# Minimum direct gaps of crystals that contain strontium, calculated values

I calculated the minimum direct gaps of 6 crystals that contain strontium with G0W0@PBE in VASP 6.6.1. The results are in the table. The geometries come from a prior relaxation with PBEsol. For completeness: the mean atomic mass is derived from the formula alone.

```
crystal    structure  minimum direct gap (eV)  mean atomic mass (u)
SrCl2       fluorite                    8.104                    53
SrLaGaO4        I4mm                    5.444                    51
SrO           P4/nmm                    4.698                    52
BaSrTiO4        I4mm                    3.806                    48
Sr2RuH6        Fm-3m                    3.630                    31
BaSrTi2O6      Fm-3m                    3.270                    42
```

As a tendency, a larger minimum direct gap goes with a higher mean atomic mass. SrLaGaO4 and SrO go against this. The minimum direct gap of SrLaGaO4 is larger (5.444 eV against 4.698 eV), but its mean atomic mass is lower (51 u against 52 u). SrCl2 has the largest minimum direct gap in the table (8.104 eV). The smallest minimum direct gap belongs to BaSrTi2O6 (3.270 eV).